# Calculated effective hole mass, effective electron mass and minimum direct gap for crystals that contain silver

The values of effective hole mass, effective electron mass and minimum direct gap shown here for 10 crystals that contain silver come from r2SCAN calculations carried out in VASP 6.6.1. Structures were not relaxed in these runs but taken from a prior relaxation with PBE.

| crystal | structure | hole mass (mₑ) | electron mass (mₑ) | minimum direct gap (eV) |
|---|---|---|---|---|
| CuAgCl2 | P3m1 | 1.2 | 0.265 | 0.585 |
| HfAg2WS6 | R3 | 0.8 | 0.541 | 0.651 |
| AgAu3S2 | C2/m | 1.6 | 0.304 | 0.714 |
| Ag2ICl | R-3m | 0.5 | 0.230 | 1.153 |
| Ag3I2Br | P-3m1 | 0.5 | 0.193 | 1.534 |
| NaAgO | I4/mmm | 3.5 | 0.570 | 1.686 |
| AgSbS2 | C2/c | 1.2 | 0.606 | 1.726 |
| LiAgSO4 | P6_3 | 5.4 | 0.608 | 3.261 |
| Li4AgI5 | R-3m | 1.0 | 0.660 | 3.393 |
| Li4AgCl5 | R-3m | 3.0 | 0.778 | 3.916 |

The minimum direct gap ranges from 0.585 eV for CuAgCl2 up to 3.916 eV for Li4AgCl5. On the whole, crystals with a larger minimum direct gap also have a larger effective electron mass, though the trend is not strict. This does not hold for Ag3I2Br and HfAg2WS6. The minimum direct gap of Ag3I2Br is larger (1.534 eV against 0.651 eV), but its effective electron mass of 0.193 mₑ is smaller than the 0.541 mₑ of HfAg2WS6. Taking only the 3 crystals that contain lithium, the mean minimum direct gap is 3.523 eV. For the others it is 1.150 eV.